# A table of band gap and surface energy for films that contain zinc

Below are calculated values of the band gap and surface energy for 17 films that contain zinc, obtained with PBEsol in Quantum ESPRESSO 7.5.

| crystal | crystal structure | film | band gap (eV) | surface energy (J/m²) |
|---|---|---|---|---|
| MgZn2S3(100) | I-4m2 | 7.7 Å | 2.660 | 0.54 |
| MgZnTe2(11-20) | R3m | 4.4 Å | 2.616 | 0.29 |
| Zn4CdTe2Se3(11-20) | R3m | 4.2 Å | 2.319 | 0.23 |
| ZnCd3Se3S(010) | Cm | 4.2 Å | 2.310 | 0.27 |
| V2Zn2O7(110) | C2/m | 15.1 Å | 2.129 | 0.46 |
| ZnCdSeS(11-20) | P3m1 | 6.1 Å | 2.076 | 0.39 |
| Mg2ZnO3(001) | C2/m | 5.7 Å | 2.028 | 1.39 |
| ZnBeHgTe3(010) | Cm | 4.3 Å | 1.852 | 0.25 |
| Zn2SeS(10-10) | P6_3mc | 6.7 Å | 1.741 | 0.49 |
| MgZn2Cd2Te5(010) | Imm2 | 6.7 Å | 1.476 | 0.33 |
| ZnPbPF(100) | P4/nmm | 7.9 Å | 1.177 | 0.51 |
| La2ZnNiO6(11-20) | R-3 | 5.5 Å | 0.314 | 1.13 |
| Hf4ZnAu(100) | C2/m | 22.7 Å | 0.000 | 2.75 |
| ZnGa4Ni(100) | C2/m | 10.0 Å | 0.000 | 0.95 |
| Ca2ZnN2(100) | I4/mmm | 8.9 Å | 0.000 | 1.43 |
| ZnCo2Sn(110) | P4/mmm | 4.3 Å | 0.000 | 1.23 |
| Sc2ZnPb(110) | P4/mmm | 9.8 Å | 0.000 | 1.04 |

The surface energy and the band gap broadly move in opposite directions: a higher surface energy usually comes with a smaller band gap. MgZn2S3(100) and ZnBeHgTe3(010) run against this tendency. Although the surface energy of MgZn2S3(100) is higher, 0.54 J/m² as against 0.25 J/m², its band gap (2.660 eV) is larger than that of ZnBeHgTe3(010) (1.852 eV). For the 4 crystals that contain sulfur, the mean band gap comes to 2.197 eV, and for the rest it comes to 1.070 eV.